### Computed volume per atom and density of crystals of space group P6_3/mmc

We calculate the volume per atom and density of 12 crystals of space group P6_3/mmc with vdW-DF-cx, using VASP, and collect the results in the table below. We take the mean atomic mass directly from the formula, not from the calculations.

```json
[
  {"crystal": "BN", "mean atomic mass (u)": 12, "volume per atom (Å³)": 8.822, "density (g/cm³)": 2.3},
  {"crystal": "Cr2AlC", "mean atomic mass (u)": 36, "volume per atom (Å³)": 10.853, "density (g/cm³)": 5.5},
  {"crystal": "V2AlC", "mean atomic mass (u)": 35, "volume per atom (Å³)": 11.772, "density (g/cm³)": 5.0},
  {"crystal": "Ti2SiC", "mean atomic mass (u)": 34, "volume per atom (Å³)": 12.716, "density (g/cm³)": 4.4},
  {"crystal": "Ti2GeC", "mean atomic mass (u)": 45, "volume per atom (Å³)": 13.174, "density (g/cm³)": 5.7},
  {"crystal": "Ti2AlC", "mean atomic mass (u)": 34, "volume per atom (Å³)": 13.725, "density (g/cm³)": 4.1},
  {"crystal": "Ti2SnC", "mean atomic mass (u)": 57, "volume per atom (Å³)": 14.673, "density (g/cm³)": 6.4},
  {"crystal": "Zr2AlC", "mean atomic mass (u)": 55, "volume per atom (Å³)": 17.138, "density (g/cm³)": 5.4},
  {"crystal": "Au", "mean atomic mass (u)": 197, "volume per atom (Å³)": 17.163, "density (g/cm³)": 19.1},
  {"crystal": "Hf2InC", "mean atomic mass (u)": 121, "volume per atom (Å³)": 17.294, "density (g/cm³)": 11.6},
  {"crystal": "WSe2", "mean atomic mass (u)": 114, "volume per atom (Å³)": 20.198, "density (g/cm³)": 9.4},
  {"crystal": "PbS", "mean atomic mass (u)": 120, "volume per atom (Å³)": 31.663, "density (g/cm³)": 6.3}
]
```

In most cases a higher density comes with a higher mean atomic mass. Cr2AlC departs from this tendency. Its density is higher than that of Zr2AlC (5.5 g/cm³ against 5.4 g/cm³), but its mean atomic mass is lower (36 u against 55 u). Density in g/cm³ is 1.6605 times the ratio of mean atomic mass, in u, to volume per atom, in Å³.